Using CP2K with PBE+D3(BJ), the band gaps were calculated for 11 crystals that contain lead. The table below shows what came out. Before these calculations, the crystal structures had been relaxed with PBE. The column with the mean atomic mass is different from the others, because it depends only on the formula and not on any calculation.

```
crystal	structure	band gap (eV)	mean atomic mass (u)
Si7PbC8	P3m1	0.0	31.24
Si5PbN8	I-4	2.1	32.83
Sr2SnPbO6	P4/mmm	0.0	59.71
SrSn2PbO6	Amm2	1.2	62.82
Al4Pb	R-3m	0.0	63.03
SiGe2Pb3C6	P31m	0.9	72.25
BaCaAl4Si2Pb2	P3m1	0.0	75.59
BaPbO3	Imma	0.2	78.51
Na2Au2GePb	Cm	0.0	119.96
CdPb4Se5	I-4m2	0.7	133.61
Cd3Pb3Te4Se2	P3m1	0.5	135.60
```

It is natural to ask whether the mean atomic mass and the band gap are linked. For the crystals in this table, there is no clear sign that they are. SrSn2PbO6 and Al4Pb have nearly the same mean atomic mass, 62.82 u and 63.03 u, but their band gap differs clearly: 1.2 eV against 0.0 eV.